Table of change in volume per atom, maximum gap near the Fermi level and distance to the site's neighbours for point defects in crystals that contain arsenic

Listed here are the change in volume per atom, maximum gap near the Fermi level and distance to the site's neighbours of 16 point defects in crystals that contain arsenic, each value calculated with LDA in CP2K 2026.2.

| crystal | crystal structure | defect | change in volume (%) | max. gap near the Fermi level (eV) | mean distance to neighbours (Å) |
|---|---|---|---|---|---|
| GaAs | zinc blende | Br-doped, cell of 54 atoms | 2.156 | 0.2 | 2.736 |
| B6AsP5 | Cm | 20% Si | 1.367 | 0.5 | 2.020 |
| Zn2Si2As3P | C2 | In-doped, cell of 48 atoms | 1.317 | 1.1 | 2.538 |
| BAs | zinc blende | 3.7% Te | 1.183 | 1.2 | 2.199 |
| Al2Ga2AsP3 | Amm2 | 12.5% Cd | 1.122 | 1.1 | 2.505 |
| Al6SbAs4P | C222 | 6.25% Te | 0.826 | 1.1 | 2.669 |
| As2PN5 | Cm | 25% Ge | 0.789 | 1.5 | 1.785 |
| Al2GaAs2P | I-4m2 | 25% Se | 0.757 | 1.3 | 2.521 |
| Al2AsP | R3m | 14.3% Ge, −1.2% biaxial strain in the (0001) plane | 0.710 | 1.0 | 2.410 |
| Ga3As2P | Pmm2 | S-doped, cell of 24 atoms | 0.587 | 0.5 | 2.442 |
| B5As2P3 | Imm2 | 6.67% S | -0.100 | 0.9 | 1.981 |
| Al2Ga3As4P | R3m | 6.25% S | -0.181 | 0.5 | 2.440 |
| Al5AsP4 | R3m | S-doped, cell of 30 atoms | -0.486 | 1.2 | 2.414 |
| Ga4As3P | R3m | 25% Zn | -1.079 | 0.3 | 2.410 |
| MgSnAsP | I2_12_12_1 | Ga-doped, cell of 32 atoms | -1.243 | 1.0 | 2.400 |
| Cd2As3I | C2/c | 25% Se | -2.978 | 0.6 | 2.656 |

In this table the largest maximum gap near the Fermi level belongs to As2PN5 with 25% Ge, with 1.5 eV, and the smallest maximum gap near the Fermi level to Br-doped GaAs, with 0.2 eV. In these data the distance to the site's neighbours shows no clear dependence on the maximum gap near the Fermi level. Averaged over the 6 crystals that contain gallium, the maximum gap near the Fermi level is 0.7 eV. For the rest it is 1.0 eV.